Below you'll find the electron affinity and band gap of 11 films with (0001) faces that contain oxygen. Everything was calculated in the unnamed plane-wave code at the r2SCAN level.

```
crystal        crystal structure    film  electron affinity (eV)  band gap (eV)
LiNbO3(0001)                 R-3   9.5 Å                     2.5          4.508
Sc2O3(0001)                 R-3c   9.6 Å                     3.7          4.671
InCu3O2(0001)               R-3m   6.5 Å                     3.8          1.047
ScInO3(0001)                 R-3  14.2 Å                     2.9          3.494
Y2O3(0001)                 P-3m1  17.4 Å                     1.7          4.843
MgTiO3(0001)                 R-3   4.6 Å                     1.2          3.946
TiCoO3(0001)                 R-3  14.0 Å                     3.5          1.066
MgCuO3(0001)                 R-3   9.1 Å                     7.5          0.496
SnO2(0001)                P3_221  10.4 Å                     5.3          2.343
In2O3(0001)                 R-3c  12.3 Å                     4.6          1.838
MgNiO3(0001)                 R-3   9.0 Å                     6.3          1.736
```

Crystals with a larger electron affinity mostly have a smaller band gap. It doesn't hold for SnO2(0001) compared with TiCoO3(0001). Its electron affinity is larger (5.3 eV against 3.5 eV), yet its band gap, at 2.343 eV, is larger than that of TiCoO3(0001), at 1.066 eV. Of all the crystals listed, Y2O3(0001) comes out with the largest band gap, 4.843 eV, while MgCuO3(0001) has the smallest, 0.496 eV.